**Computed minimum direct gaps for crystals that contain oxygen**

I ran PW91 calculations in SIESTA for 12 crystals that contain oxygen, and the table below gives the minimum direct gaps that came out of them. For the structures, I took the ones previously relaxed with r2SCAN. The mean atomic mass in the table is not a result of the calculations but follows directly from the formula.

```
crystal              minimum direct gap (eV)  mean atomic mass (u)
CuRhO2 (R-3m)                            1.0                 49.61
ScIn2Cu3O6 (C2/m)                        1.2                 46.77
Ba3HfSn2O9 (P4/mmm)                      1.6                 64.79
LuNbO4 (P-4m2)                           1.9                 55.31
TiO2 (P2_1/c)                            2.3                 26.62
TiSiN2O (P2_1)                           2.5                 23.99
Ba3HfTi2O9 (Pmm2)                        2.5                 55.35
Sr6Li2SbAsO12 (R-3)                      3.4                 42.19
Ba3ZrHf2O9 (P4/mmm)                      3.5                 66.95
Cs2CdSe2O6 (R-3m)                        3.8                 57.47
SrCaHfSnO6 (F-43m)                       3.9                 52.09
Y2O3 (R-3c)                              4.7                 45.16
```

Y2O3 comes out with the largest minimum direct gap in the table (4.7 eV), and CuRhO2 with the smallest minimum direct gap (1.0 eV). I looked for a link between the mean atomic mass and the minimum direct gap, but within this table there is none that stands out.